Defect formation energy, density of states near the Fermi level and maximum shift of a host atom of point defects in crystals that contain carbon

This table lists defect formation energy, density of states near the Fermi level and maximum shift of a host atom for 7 point defects in crystals that contain carbon, all calculated with r2SCAN+SOC in the unnamed code.

```
crystal    crystal structure                                              defect  defect formation energy (eV)  DOS within 0.4 eV of the Fermi level (states/eV per atom)  max. shift of a host atom (Å)
Y8C3N                   R-3m                   N-on-C antisite, cell of 24 atoms                         -2.34                                                      0.694                           0.02
Ti4Al2WC3                R3m                  Al-on-W antisite, cell of 40 atoms                          0.98                                                      0.338                           0.04
Nb10Si6C               P-31m                        Si vacancy, cell of 33 atoms                          3.47                                                      0.462                           0.10
Zr3NbC2N2               R-3m  Zr vacancy (next to 3 C and 3 N), cell of 31 atoms                          4.63                                                      0.266                           0.14
TaNbC2                  R-3m                    H interstitial, cell of 29 atoms                          1.81                                                      0.297                           0.17
NbWSi2C4                P3m1          Si vacancy (site 1 of 2), cell of 31 atoms                          6.02                                                      0.386                           0.24
Si4Sn3C3                 R3m           C vacancy (site 3 of 3), cell of 29 atoms                         -2.07                                                      0.182                           1.31
```

The highest density of states near the Fermi level in the table belongs to the N-on-C antisite in Y8C3N, at 0.694 states/eV per atom, and the lowest to the C vacancy in Si4Sn3C3, at 0.182 states/eV per atom. Density of states near the Fermi level and maximum shift of a host atom mostly pull in opposite directions in this table. The Si vacancy in NbWSi2C4 and the Zr vacancy in Zr3NbC2N2 don't follow the trend. The density of states near the Fermi level of the Si vacancy in NbWSi2C4 is 0.386 states/eV per atom, that of the Zr vacancy in Zr3NbC2N2 0.266 states/eV per atom, yet the Si vacancy in NbWSi2C4 has the larger maximum shift of a host atom: 0.24 Å against 0.14 Å.